### Calculated maximum zone-centre phonon frequency without LO shift and minimum optical phonon frequency of crystals that contain tin

Listed here are 9 crystals that contain tin with their maximum zone-centre phonon frequency without LO shift and minimum optical phonon frequency. I obtained every value from PET-OMat-S calculations run in UPET 0.3.1.

| crystal | structure | max. phonon at Γ, no LO shift (cm⁻¹) | min. optical phonon at Γ (cm⁻¹) |
|---|---|---|---|
| MnPt2Sn | Heusler | 166 | 48 |
| Cs2Sn2Br3Cl3 | P4mm | 197 | -94 |
| LiHgSnSb2 | P-4m2 | 210 | 26 |
| LaYRu6Sn4 | P6/mmm | 267 | -92 |
| Cu2ZnSnS4 | I-4 | 322 | 72 |
| Cu2ZnSnS4 | I-42m | 326 | 73 |
| SiGe2Sn | P-4m2 | 349 | 65 |
| CaSnN2 | R-3m | 768 | 54 |
| Si3Sn3N8 | Pm | 950 | 79 |

I see a general tendency for maximum zone-centre phonon frequency without LO shift and minimum optical phonon frequency to increase together. The tendency does not hold for LaYRu6Sn4 and MnPt2Sn. Although LaYRu6Sn4 has the higher maximum zone-centre phonon frequency without LO shift, 267 cm⁻¹ compared with 166 cm⁻¹, its minimum optical phonon frequency of -92 cm⁻¹ is lower than the 48 cm⁻¹ of MnPt2Sn. The minimum optical phonon frequency ranges from -94 cm⁻¹ for Cs2Sn2Br3Cl3 to 79 cm⁻¹ for Si3Sn3N8. I report imaginary phonon frequencies with a minus sign in the table. A structure with such a mode is not stable in this form.